**Table of maximum shift of a host atom, maximum gap near the Fermi level and outward shift of the neighbours for point defects in crystals that contain selenium**

Calculations with PBEsol in the unnamed plane-wave code gave the maximum shift of a host atom, maximum gap near the Fermi level and outward shift of the neighbours of the 6 point defects in crystals that contain selenium shown below.

| crystal | crystal structure | defect | max. shift of a host atom (Å) | max. gap near the Fermi level (eV) | mean outward shift of neighbours (Å) |
|---|---|---|---|---|---|
| Zn3Be2SeS4 | R3m | Se-on-S antisite (site 2 of 4), cell of 40 atoms | 0.10 | 2.09 | 0.081 |
| Mg2SeS | R3m | Se-on-S antisite (site 2 of 2), cell of 32 atoms | 0.11 | 2.67 | 0.084 |
| As2Se3 | – | As-on-Se antisite (site 1 of 2), sheet, cell of 30 atoms | 0.17 | 0.92 | 0.020 |
| ZnSe2O5 | Pbcn | O vacancy (site 2 of 3), cell of 31 atoms | 0.19 | 1.65 | -0.116 |
| KMo3Se3 | P6_3/m | Mo vacancy, cell of 27 atoms | 0.30 | 0.25 | -0.032 |
| Zn2Cd2SeS3 | P3m1 | S vacancy (next to 4 Cd), cell of 31 atoms | 0.51 | 1.17 | -0.379 |

Of all entries, the Se-on-S antisite in Mg2SeS has the largest maximum gap near the Fermi level, at 2.67 eV. The Mo vacancy in KMo3Se3 has the smallest, at 0.25 eV. Crystals with a larger maximum shift of a host atom tend to have a smaller maximum gap near the Fermi level. Compare the Se-on-S antisite in Mg2SeS and the Se-on-S antisite in Zn3Be2SeS4. The maximum shift of a host atom is larger for the Se-on-S antisite in Mg2SeS (0.11 Å) than for the Se-on-S antisite in Zn3Be2SeS4 (0.10 Å), while the maximum gap near the Fermi level is larger for the Se-on-S antisite in Mg2SeS (2.67 eV) than for the Se-on-S antisite in Zn3Be2SeS4 (2.09 eV). For the 3 entries that contain sulfur, the mean maximum gap near the Fermi level comes to 1.98 eV. For the rest it is 0.94 eV.